In this round I calculated ionisation energy and electron affinity for 6 films with (11-20) faces using SIESTA 5.4.2 with optB88-vdW, and I list the values here. Before these calculations, the structures had been relaxed with r2SCAN.

\begin{tabular}{lrrrr}
\hline
crystal & crystal structure & film & ionisation energy (eV) & electron affinity (eV) \\
\hline
Mg2Zn2SeS3(11-20) & P3m1 & 5.9 Å & 6.1 & 3.221 \\
GaAlP2(11-20) & P3m1 & 5.8 Å & 5.8 & 4.580 \\
WMoSi2C4(11-20) & P3m1 & 7.7 Å & 4.8 & 4.714 \\
Ge3Sn2C(11-20) & P3m1 & 3.9 Å & 4.5 & 4.133 \\
RbPb2AsBr2(11-20) & P-6m2 & 8.6 Å & 4.0 & 3.226 \\
CaCuP(11-20) & P6\_3/mmc & 6.0 Å & 4.0 & 3.510 \\
\hline
\end{tabular}

The electron affinity ranges from 3.221 eV for Mg2Zn2SeS3(11-20) to 4.714 eV for WMoSi2C4(11-20). I looked for a trend between electron affinity and ionisation energy but found none that is clear in these data. Although Mg2Zn2SeS3(11-20) (3.221 eV) and RbPb2AsBr2(11-20) (3.226 eV) are nearly equal in electron affinity, they differ clearly in ionisation energy, with 6.1 eV and 4.0 eV respectively.